**Crystals that contain nitrogen: computed volume per atom and density**

The following volume per atom and density of 7 crystals that contain nitrogen were calculated with GPAW at the PBEsol+D3 level. Unlike the other columns, the mean atomic mass follows directly from the formula.

```
crystal           volume per atom (Å³)  density (g/cm³)  mean atomic mass (u)
TaN (WC type)                    10.50            15.42                    97
TaN (rock salt)                  10.29            15.73                    97
HfN (rock salt)                  11.23            14.23                    96
ZrTiN2 (P4/mmm)                  10.46             6.63                    42
TiNCl (Pmmn)                     15.87             3.39                    32
BN (zinc blende)                  5.80             3.55                    12
BN (wurtzite)                     5.82             3.54                    12
```

The densities span 3.39 g/cm³ (TiNCl) to 15.73 g/cm³ (TaN (rock salt)). Where the mean atomic mass is higher, the density is mostly higher too. Compare TiNCl with BN (zinc blende): the mean atomic mass is 32 u against 12 u, while the density is 3.39 g/cm³ against 3.55 g/cm³, so the density of TiNCl is lower despite its higher mean atomic mass. TiNCl is less dense than BN (zinc blende) although its atoms are heavier. They take up more room, with a volume per atom of 15.87 Å³ against 5.80 Å³, and since density is mean atomic mass divided by volume per atom, this accounts for the difference.